Calculated with HSEsol in VASP: maximum gap near the Fermi level and maximum atomic spin moment of 16 point defects in crystals that contain zinc. Geometries were taken from PBEsol relaxations done before these calculations.

| crystal | crystal structure | defect | max. gap near the Fermi level (eV) | max. spin moment of an atom (μB) |
|---|---|---|---|---|
| MgZnO2 | R-3m | N-doped, +2.4% biaxial strain in the (0001) plane, cell of 28 atoms | 2.012 | 0.49 |
| ZnCdSeS | R3m | Zn vacancy, cell of 27 atoms | 1.755 | 0.23 |
| MgZnTe2 | P-4m2 | Au-doped, cell of 32 atoms | 1.651 | 0.15 |
| ZnO | P4_2/mnm | 25% Cu | 1.464 | 0.81 |
| Mg3ZnO4 | R-3m | N-doped, cell of 32 atoms | 3.376 | 0.47 |
| ZnIn2S4 | I4_1/amd | Li-doped, cell of 28 atoms | 2.236 | 0.09 |
| MgZn2S3 | P3m1 | Zn vacancy (site 2 of 2), cell of 23 atoms | 2.675 | 0.33 |
| Zn3CdO4 | Amm2 | 16.7% Cu | 1.639 | 0.78 |
| K4ZnAs2 | R-3m | Li interstitial, cell of 29 atoms | 0.855 | 0.01 |
| Zn3Al2S6 | R3 | In-doped, cell of 33 atoms | 2.278 | 0.29 |
| InGaZnO4 | R3m | In vacancy, cell of 27 atoms | 1.625 | 0.54 |
| ZnCdTe2 | P3m1 | Tl-doped, cell of 36 atoms | 0.688 | 0.15 |
| Mg5ZnO6 | Cmmm | Mg vacancy (site 1 of 3), cell of 23 atoms | 4.188 | 0.30 |
| Mg3Zn2O5 | R-3m | Zn vacancy, cell of 39 atoms | 3.582 | 0.34 |
| ZnWO4 | P2/c | W vacancy, cell of 23 atoms | 1.345 | 1.09 |
| ZnSiO3 | Imm2 | Zn vacancy, cell of 29 atoms | 3.739 | 0.42 |

No clear link between maximum atomic spin moment and maximum gap near the Fermi level appears here. Of all entries, the Mg vacancy in Mg5ZnO6 shows the largest maximum gap near the Fermi level (4.188 eV) and Tl-doped ZnCdTe2 the smallest (0.688 eV). Of the crystals listed, 6 contain magnesium. For them the maximum gap near the Fermi level averages 2.914 eV. The remaining crystals average 1.762 eV.